# Density and volume per atom of crystals with the rock-salt structure that contain sulfur, calculated values

Using revPBE+D4 in the unnamed code, we calculated the density and volume per atom of 7 crystals with the rock-salt structure that contain sulfur, which the table below summarizes. No calculation enters the mean atomic mass, which is fixed by the chemical formula.

| crystal | mean atomic mass (u) | density (g/cm³) | volume per atom (Å³) |
|---|---|---|---|
| HgS | 116.33 | 9.42 | 20.5 |
| PbS | 119.63 | 7.58 | 26.2 |
| ZrS | 61.64 | 5.91 | 17.3 |
| SnS | 75.38 | 5.25 | 23.9 |
| MnS | 43.50 | 4.82 | 15.0 |
| BaS | 84.70 | 4.30 | 32.7 |
| MgS | 28.18 | 2.74 | 17.1 |

The volume per atom is largest for BaS (32.7 Å³) and smallest for MnS (15.0 Å³). Crystals with a larger volume per atom tend to have a higher mean atomic mass as well. Compared with HgS, SnS has a larger volume per atom (23.9 Å³ against 20.5 Å³) but a lower mean atomic mass (75.38 u against 116.33 u), contrary to the trend.